## Crystals that contain carbon compared by elastic constant C44 and Poisson's ratio

Using SevenNet at the SevenNet-l3i5 level, we have calculated the elastic constant C44 and Poisson's ratio of 11 crystals that contain carbon, and the table below sets them side by side.

```
crystal      structure  C44 (GPa)  Poisson's ratio
TiAl4C4          P-3m1        108            0.232
Si4PbC5            I-4        152            0.244
HfTi3CN3          P4mm        135            0.271
SnC        zinc blende         93            0.282
Ta5AlSiC3          R3m        101            0.318
TiMoC             P3m1         80            0.322
In2CO            P-6m2         56            0.329
HfMoCN          P4/mmm         71            0.330
HfVSiC             R3m         87            0.334
NbVC2            P-6m2         74            0.373
Ti3SiC4          P-43m         40            0.406
```

- We can see a general tendency here: where the elastic constant C44 is higher, the Poisson's ratio is mostly lower.
- HfVSiC is one case that doesn't fit. Its elastic constant C44 of 87 GPa is higher than the 56 GPa of In2CO. Its Poisson's ratio of 0.334 is higher than the 0.329 of In2CO.
- The elastic constant C44 ranges from 40 GPa for Ti3SiC4 up to 152 GPa for Si4PbC5.

Whether all of these crystals can be made is not something calculations of this kind reveal, and some exist only on paper.